**Table of density of states near the Fermi level, lattice parameter a and formation energy for crystals with the half-Heusler structure that contain silicon**

Here are calculated density of states near the Fermi level, lattice parameter a and formation energy for 10 crystals with the half-Heusler structure that contain silicon. The calculations were done with r2SCAN in GPAW 26.7.0. I took the mean atomic mass straight from the formula, not from the calculations.

```
crystal,DOS within 0.2 eV of the Fermi level (states/eV per atom),a (Å),mean atomic mass (u),formation energy (eV/atom)
TiCoSi,1.788,5.54,44.96,-0.54
VNiSi,1.145,5.46,45.91,-0.38
TiMoSi,0.847,5.96,57.30,0.32
LiPtSi,0.422,5.70,76.70,-0.55
CoWSi,1.375,5.53,90.29,-0.02
VPtSi,0.647,5.80,91.37,-0.54
ZnPtSi,0.370,5.81,96.18,-0.45
CdPtSi,0.398,6.09,111.86,-0.21
HgPtSi,0.474,6.17,141.25,0.04
PtSiPb,0.372,6.33,143.46,-0.05
```

Of all entries, PtSiPb has the largest lattice parameter a, at 6.33 Å, and VNiSi has the smallest, at 5.46 Å. I see a general tendency for a higher mean atomic mass to go with a larger lattice parameter a.

One exception is CoWSi: its mean atomic mass is higher than that of TiMoSi (90.29 u against 57.30 u), yet its lattice parameter a is smaller (5.53 Å against 5.96 Å). ZnPtSi 5.81 Å, CdPtSi 6.09 Å, HgPtSi 6.17 Å: replacing one element by heavier members of its group raises the lattice parameter a at every step. Of the entries, 6 contain platinum. Their mean lattice parameter a is 5.98 Å, while the other crystals come to 5.62 Å.